Here you find 6 crystals of space group I-42d that contain sulfur, each with its transverse speed of sound, linear thermal expansion coefficient at 300 K, lattice parameter c and volume per atom. These numbers come from PET-OMAD-S calculations run in UPET.

```
crystal,transverse speed of sound (km/s),linear thermal expansion at 300 K (×10⁻⁶/K),c (Å),volume per atom (Å³)
CuBS2,3.891,7.0,9.0206,13.75
AlCuS2,3.043,6.4,10.4419,18.05
GaCuS2,2.758,7.7,10.4639,18.27
LiGaS2,2.700,9.2,10.2779,19.68
CuInS2,2.151,5.5,11.0613,20.77
AgGaS2,2.062,6.2,10.4756,20.96
```

Looking at the lattice parameter c column, the values range from 9.0206 Å for CuBS2 up to 11.0613 Å for CuInS2. On the whole, a larger lattice parameter c tends to come with a larger volume per atom. An exception: AlCuS2 has a lattice parameter c of 10.4419 Å and LiGaS2 one of 10.2779 Å, so the lattice parameter c of AlCuS2 is larger. Even so, the volume per atom of AlCuS2 (18.05 Å³) is smaller than that of LiGaS2 (19.68 Å³).